Crystals of two elements: Young's modulus and Debye temperature

I calculated the Young's modulus and Debye temperature of 10 crystals of two elements with r2SCAN+D4 in VASP, and the table below lists the results. The mean atomic mass is fixed by the formula, so it is not part of the calculated results.

| crystal | structure | Young's modulus (GPa) | mean atomic mass (u) | elastic Debye temperature (K) |
|---|---|---|---|---|
| CaCd | CsCl type | 54.55 | 76 | 238.56 |
| ZnTe | zinc blende | 60.29 | 96 | 220.62 |
| In2Au | antifluorite | 62.17 | 142 | 176.48 |
| LaSb | rock salt | 83.68 | 130 | 234.85 |
| InP | zinc blende | 89.55 | 73 | 305.67 |
| AlP | zinc blende | 131.67 | 29 | 568.97 |
| GaP | zinc blende | 145.55 | 50 | 455.82 |
| InN | zinc blende | 145.73 | 64 | 378.44 |
| BeS | zinc blende | 170.48 | 21 | 735.45 |
| AlN | zinc blende | 334.18 | 20 | 969.09 |

The Young's modulus runs from 54.55 GPa for CaCd up to 334.18 GPa for AlN. The Young's modulus and the Debye temperature tend to rise together in this table, although a few rows break the pattern. I note In2Au as an exception. Against CaCd, it has the higher Young's modulus (62.17 GPa against 54.55 GPa), while its Debye temperature is lower (176.48 K against 238.56 K). There is one more case of this kind. Although the Young's modulus of InN (145.73 GPa) is higher than that of AlP (131.67 GPa), the Debye temperature of InN is lower, 378.44 K compared with 568.97 K for AlP. In AlP 131.67 GPa, GaP 145.55 GPa, InP 89.55 GPa, where only one element changes down a group, the Young's modulus does not move in one direction.